## Crystals of two elements, calculated elastic constant C13, bulk modulus and volume per atom

The table lists 10 crystals of two elements with their elastic constant C13, bulk modulus and volume per atom, calculated with EAM in LAMMPS 22 Jul 2025. Mean atomic masses are taken from the formulas, not from the calculations.

```
crystal,C13 (GPa),bulk modulus (GPa),mean atomic mass (u),volume per atom (Å³)
Ni2Cu7 (P-31m),87.9,148,62.47,11.71
CoCu5 (P-3m1),79.8,136,62.78,11.71
Ni2Mo (P6_3/mmc),106.6,157,71.11,12.78
Ni2Pd (P-3m1),92.1,144,74.60,12.48
NiPd (I4_1/amd),137.8,157,82.56,13.14
CoAg (WC type),95.9,143,83.40,14.28
TaCu2 (P6/mmm),87.5,138,102.68,13.71
Ta3Ni4 (R-3),140.4,197,111.09,13.32
Ta4Ag (I4/mmm),151.8,176,166.33,18.21
AgW4 (I4/m),185.7,254,168.65,16.52
```

Where the elastic constant C13 is higher, the bulk modulus is mostly higher too. CoAg and Ni2Cu7 run against this. CoAg has the higher elastic constant C13 (95.9 GPa against 87.9 GPa), but its bulk modulus, 143 GPa, is lower than the 148 GPa of Ni2Cu7.